Density of states near the Fermi level, change in volume per atom and distance to the site's neighbours of point defects in crystals that contain aluminium

For 8 point defects in crystals that contain aluminium, I computed the density of states near the Fermi level, change in volume per atom and distance to the site's neighbours with VASP at the PBE level, and the results are collected in the following table.

```
crystal         crystal structure                      defect  DOS within 0.4 eV of the Fermi level (states/eV per atom)  change in volume (%)  mean distance to neighbours (Å)
Nb4AlC3                  P6_3/mmc                    12.5% Hf                                                      0.249                  1.29                           2.2246
Al3Ni                        R-3m                    8.33% Cd                                                      0.368                  2.92                           2.6657
Al3GaPN3                     P3m1                    8.33% Zn                                                      0.046                  0.16                           2.0722
Al2Co                       P-3m1                      25% Zn                                                      0.652                  2.99                           2.7287
Al2GaIn3Sb3As3                 Cm                    11.1% Ge                                                      0.125                 -0.59                           2.6318
TiNb3Al2C2                   P3m1   N-doped, cell of 32 atoms                                                      0.383                 -0.45                           2.1472
ZrTiAl2Sb2                   F222                      25% As                                                      0.475                 -3.45                           3.1122
Al4Ni3Pt                   P4/mmm  Ga-doped, cell of 32 atoms                                                      0.346                  2.13                           2.6376
```

Where one crystal has a larger distance to the site's neighbours than another, its density of states near the Fermi level is in most cases higher too. The tendency does not hold for Al2GaIn3Sb3As3 with 11.1% Ge and N-doped TiNb3Al2C2. The distance to the site's neighbours is 2.6318 Å for Al2GaIn3Sb3As3 with 11.1% Ge and 2.1472 Å for N-doped TiNb3Al2C2, so it is larger for Al2GaIn3Sb3As3 with 11.1% Ge, whereas the density of states near the Fermi level of Al2GaIn3Sb3As3 with 11.1% Ge (0.125 states/eV per atom) is lower than that of N-doped TiNb3Al2C2 (0.383 states/eV per atom).